Elastic constant C33, volume per atom and elastic constant C12, computed for crystals of space group P4mm

We calculated elastic constant C33, volume per atom and elastic constant C12 for 19 crystals of space group P4mm with PET-OMat-S, using UPET 0.3.1, and put the results in the table below.

```
crystal      C33 (GPa)  volume per atom (Å³)  C12 (GPa)
HfCrW2N2           466                12.000      273.1
Ta3Cr3N4           464                10.774      249.3
Hf2WMoN4           449                10.916      275.0
NbCrW2P2           361                14.529      132.0
Hf2V2SiGe          302                16.334      175.1
HfNb2WN2           284                13.593      188.5
TiCoCuRu           282                13.004      140.6
Fe3CoNiPd          216                12.346      181.1
CoNiCuPt           214                12.390      102.9
Al6Ni2PtRh3        214                13.248      128.8
ScTaFeCo           210                14.887       92.7
CoNi2IrSi8         206                13.718       99.0
AlCuIrRu           194                13.459      144.0
Al3NiCuPt          190                13.365      143.3
Ti5Al10Rh          188                15.731       75.3
Co3Cu3Sb2          182                13.642       95.2
Ti2AlCu            151                15.342       62.4
ZrInNiAu           136                18.715       77.9
LaSmSb2Te2          91                30.430       48.2
```

LaSmSb2Te2 has the largest volume per atom here, 30.430 Å³. At the other end is Ta3Cr3N4, with 10.774 Å³. Elastic constant C12 and volume per atom mostly pull in opposite directions in this table. Hf2V2SiGe and CoNiCuPt don't follow the trend. The elastic constant C12 of Hf2V2SiGe is 175.1 GPa, that of CoNiCuPt 102.9 GPa, yet Hf2V2SiGe has the larger volume per atom: 16.334 Å³ against 12.390 Å³.